## Results for crystals of space group C2/m: band gap, formation energy and minimum optical phonon frequency

The table lists the band gap, formation energy and minimum optical phonon frequency of 11 crystals of space group C2/m, calculated with r2SCAN in the unnamed code. Unlike the other columns, the mean atomic mass came from the formula rather than from the calculations.

| crystal | band gap (eV) | mean atomic mass (u) | formation energy (eV/atom) | min. optical phonon at Γ (cm⁻¹) |
|---|---|---|---|---|
| Rb2CuAuO2 | 1.30 | 77.24 | -0.982 | 36.4 |
| Sc2Se3 | 1.09 | 65.37 | -1.925 | 63.8 |
| YIn4N5 | 0.84 | 61.82 | -0.346 | 114.5 |
| YAl4N5 | 2.29 | 26.69 | -1.373 | 182.5 |
| YNbO4 | 3.84 | 40.97 | -3.355 | -47.7 |
| Sc3In2N5 | 1.81 | 43.45 | -1.254 | 117.5 |
| CdPb5S6 | 1.13 | 111.73 | -0.688 | 37.4 |
| Sc2Ge2O7 | 5.07 | 31.56 | -2.768 | 31.8 |
| YAlN2 | 0.90 | 35.98 | -1.387 | -71.6 |
| YGa4N5 | 1.95 | 43.78 | -0.478 | -135.2 |
| MgTiO3 | 3.27 | 24.03 | -3.182 | 132.1 |

The highest minimum optical phonon frequency in the table belonged to YAl4N5 (182.5 cm⁻¹), the lowest to YGa4N5 (-135.2 cm⁻¹). Sorting by the minimum optical phonon frequency did not bring the mean atomic mass into any clear order here. In the phonon table, imaginary frequencies were recorded as negative numbers. Where one appeared, the structure was not stable in this form.